### Films that contain tin: electron affinity and ionisation energy

This table holds the electron affinity and ionisation energy of 11 films that contain tin. The numbers come from PBEsol calculations run in CP2K.

| crystal | crystal structure | film | electron affinity (eV) | ionisation energy (eV) |
|---|---|---|---|---|
| GeSnO4(010) | Cmmm | 13.3 Å | 7.08 | 7.682 |
| SnO2(001) | rutile | 6.4 Å | 6.21 | 6.810 |
| GeSn(0001) | R-3m | 7.2 Å, H-capped | 4.61 | 4.660 |
| GeSnH(0001) | – | 7 Å, H-capped, H at the surface | 4.61 | 4.633 |
| GeSnTeSe(11-20) | R3m | 10.5 Å | 4.15 | 4.483 |
| Ge2Sn(10-11) | P-3m1 | 3.4 Å, H-capped | 4.05 | 4.799 |
| Sn2Sb2Te5(010) | Cm | 12.4 Å | 4.01 | 4.413 |
| Sn3Te2Se(11-20) | P-3m1 | 8.7 Å | 3.87 | 4.241 |
| SnPbTeS(100) | Pmmn | 8.7 Å | 3.85 | 4.243 |
| SiGeSn2(11-20) | R3m | 8.6 Å, H-capped | 3.57 | 4.503 |
| BaSn2PbS4(010) | C2/m | 10.5 Å | 3.07 | 3.883 |

Of all crystals in the table, GeSnO4(010) has the largest electron affinity (7.08 eV). BaSn2PbS4(010) has the smallest electron affinity (3.07 eV). Compare the electron affinity and ionisation energy columns. Mostly, where the electron affinity is larger, the ionisation energy is higher too. Take GeSnH(0001) and Ge2Sn(10-11). The electron affinity of GeSnH(0001) is larger (4.61 eV vs. 4.05 eV), but its ionisation energy is lower (4.633 eV vs. 4.799 eV). This goes against the trend. Likewise, Sn2Sb2Te5(010) does not follow the trend when set against SiGeSn2(11-20). Its electron affinity is larger (4.01 eV versus 3.57 eV). But its ionisation energy is lower (4.413 eV versus 4.503 eV).